Crystals that contain chlorine compared by minimum direct gap and volume per atom

The table below lists the minimum direct gap and volume per atom of 9 crystals that contain chlorine. All values were calculated with r2SCAN in the unnamed code.

| crystal | structure | minimum direct gap (eV) | volume per atom (Å³) |
|---|---|---|---|
| NaLiCl2 | R-3m | 6.4 | 19.3 |
| Hg3S2Cl2 | I2_13 | 2.4 | 26.5 |
| PbCl2 | Pnma | 4.4 | 26.7 |
| ThCl4 | I4_1/amd | 4.2 | 27.7 |
| GaCl2 | Pnna | 4.2 | 27.8 |
| CaPb2Cl6 | I4/mmm | 3.3 | 29.2 |
| Cs2ZrCl6 | Fm-3m | 4.1 | 32.2 |
| In2Tl2IBr2Cl | P4mm | 1.8 | 33.3 |
| Cs2Pb2IBr2Cl3 | Pmm2 | 2.0 | 40.7 |

The volume per atom runs from 19.3 Å³ for NaLiCl2 up to 40.7 Å³ for Cs2Pb2IBr2Cl3. Crystals with a larger volume per atom mostly have a smaller minimum direct gap. GaCl2 and Hg3S2Cl2 go against this. With 27.8 Å³, GaCl2 has the larger volume per atom (for Hg3S2Cl2 it is 26.5 Å³), but the minimum direct gap of GaCl2, 4.2 eV, is larger than that of Hg3S2Cl2, 2.4 eV. The volume per atom is almost equal for Hg3S2Cl2 (26.5 Å³) and PbCl2 (26.7 Å³). Their minimum direct gap, however, differs clearly, with 2.4 eV for Hg3S2Cl2 and 4.4 eV for PbCl2.